### Computed values of defect formation energy and outward shift of the neighbours: point defects in crystals that contain gallium

Calculations with PBEsol in VASP gave the defect formation energy and outward shift of the neighbours shown here for 14 point defects in crystals that contain gallium.

| crystal | crystal structure | defect | defect formation energy (eV) | mean outward shift of neighbours (Å) |
|---|---|---|---|---|
| GaIn2Sb3 | P3m1 | In-on-Ga antisite, cell of 24 atoms | −0.010 | 0.11 |
| AlGaSbP | R3m | Al-on-P antisite, cell of 28 atoms | 1.995 | 0.07 |
| Ga3InN4 | P3m1 | In vacancy, cell of 31 atoms | 5.751 | 0.06 |
| SrGa2 | P6/mmm | Sr vacancy, cell of 23 atoms | 3.323 | −0.01 |
| GaAlN2 | P3m1 | N vacancy (next to 4 Al), +1.6% biaxial strain in the (0001) plane, cell of 31 atoms | 5.664 | −0.02 |
| Sc2AlGaS6 | R3 | Ga-on-Sc antisite (site 1 of 2), cell of 30 atoms | 3.383 | −0.07 |
| GaInN2 | P3m1 | N vacancy (site 1 of 6), cell of 35 atoms | 1.285 | −0.10 |
| AlGaInSb3 | Cm | Ga-on-In antisite (site 2 of 2), cell of 24 atoms | −0.089 | −0.12 |
| GaAlSb2 | Cm | Al-on-Sb antisite (next to 1 Al and 3 Ga), −1% biaxial strain in the (11-20) plane, cell of 32 atoms | 1.743 | −0.13 |
| GaIn5P6 | P-4m2 | Ga-on-In antisite (site 3 of 3), cell of 24 atoms | −0.293 | −0.14 |
| Ga3In2Sb2P3 | R3m | P-on-Sb antisite (next to 3 Ga and 1 In), cell of 30 atoms | −0.524 | −0.20 |
| Ga3InAsP3 | Cm | Ga vacancy (site 3 of 3), cell of 31 atoms | 4.038 | −0.22 |
| GaAl3As4 | R3m | As vacancy (site 2 of 4), −2% biaxial strain in the (0001) plane, cell of 31 atoms | 3.494 | −0.25 |
| AlGaIn2O6 | Cm | O vacancy (site 4 of 6), cell of 29 atoms | 4.434 | −0.30 |

A relation between defect formation energy and outward shift of the neighbours cannot be made out from these values. The largest outward shift of the neighbours in the table belongs to the In-on-Ga antisite in GaIn2Sb3 (0.11 Å), the smallest outward shift of the neighbours to the O vacancy in AlGaIn2O6 (−0.30 Å). The energies listed are for neutral defects, with the pure elements as the reservoir for exchanged atoms.